For 10 crystals of space group Cm that contain oxygen, we calculated the formation energy, band gap and mean nearest-neighbour distance with PBEsol in VASP, and the results are gathered in the table below.

```
crystal        formation energy (eV/atom)  band gap (eV)  mean nearest-neighbour distance (Å)
Na3CuH4O4                          -1.130            0.0                                1.412
In4Si2GeSnO14                      -1.985            2.2                                1.800
YAl2GaO6                           -2.864            3.2                                1.862
Mg2ZrHf2TiO10                      -3.313            3.3                                1.974
YSc2AlO6                           -3.384            3.7                                1.979
LaTi2SbO6                          -2.719            0.0                                1.997
TaWO3                              -1.943            0.0                                2.062
Ba3SrSn2O8                         -2.490            2.8                                2.203
Zn4Se3O                            -0.745            0.0                                2.211
Ba2Sr2CaO5                         -2.749            2.3                                2.489
```

There is a general tendency for the formation energy to be lower in crystals whose band gap is larger. An exception appears with In4Si2GeSnO14 and LaTi2SbO6. The formation energy of In4Si2GeSnO14 is higher (-1.985 eV/atom, against -2.719 eV/atom for LaTi2SbO6), even though In4Si2GeSnO14 has the larger band gap (2.2 eV, against 0.0 eV). The highest formation energy in the table belongs to Zn4Se3O (-0.745 eV/atom). The lowest formation energy belongs to YSc2AlO6 (-3.384 eV/atom).